## Mean nearest-neighbour distance, formation energy and density in crystals that contain nitrogen

For 10 crystals that contain nitrogen, mean nearest-neighbour distance, formation energy and density were calculated with PBEsol, using VASP. The results are collected below. Mean atomic mass follows from the formula alone and is not a result of the calculations.

```
crystal,structure,mean nearest-neighbour distance (Å),formation energy (eV/atom),density (g/cm³),mean atomic mass (u)
Hf4TiN5,R-3m,2.2122,-1.96,12.62,83.19
Zr2TaNbC2N2,Pc,2.2174,-1.24,9.20,63.54
ZrNb5N6,P-6m2,2.1939,-1.45,8.34,53.32
Sc4GaIn3N8,Pm,2.2168,-0.97,6.36,44.13
Ga3AsN2,Cmc2_1,2.0478,-0.36,6.03,52.02
Y2GaN3,R3,2.0789,-1.20,5.27,48.26
Al3In3P2N4,Cm,2.0583,-0.44,4.86,45.28
Zn2NCl,P-4m2,2.1170,-0.15,4.41,45.05
Sc3AlN4,P2/c,2.1549,-1.84,4.29,27.23
NaLiH4N2,Fdd2,1.3358,-0.48,1.42,7.75
```

No crystal in the table exceeds the density of Hf4TiN5, 12.62 g/cm³, and none falls below that of NaLiH4N2, 1.42 g/cm³. Crystals with higher mean atomic masses mostly have higher densities as well. The trend does not always hold. Y2GaN3 has a higher mean atomic mass than Sc4GaIn3N8 (48.26 u against 44.13 u), yet its density is lower: 5.27 g/cm³ compared with 6.36 g/cm³. Volume per atom explains why Y2GaN3 is less dense than Sc4GaIn3N8 despite its heavier atoms: 15.19 Å³ for Y2GaN3 against 11.52 Å³ for Sc4GaIn3N8. Density equals mean atomic mass over volume per atom, so the volume difference decides the comparison.